Computed formation energy and density in crystals of space group Pmm2 that contain phosphorus

I ran PBEsol calculations in VASP for 6 crystals of space group Pmm2 that contain phosphorus. The table gives the resulting formation energy and density for each of them.

```
crystal     formation energy (eV/atom)  density (g/cm³)
AlGa3Sb2P2                      -0.210            4.644
Pb3SbP                           0.193            7.609
GaIn3SbP3                       -0.160            5.036
TaNbMo2P4                       -0.903            8.259
GaIn3BiP3                       -0.106            5.615
GaIn3AsP3                       -0.223            4.895
```

The highest formation energy in the table belongs to Pb3SbP (0.193 eV/atom), the lowest to TaNbMo2P4 (-0.903 eV/atom). The formation energy and density columns show no clear relation to each other.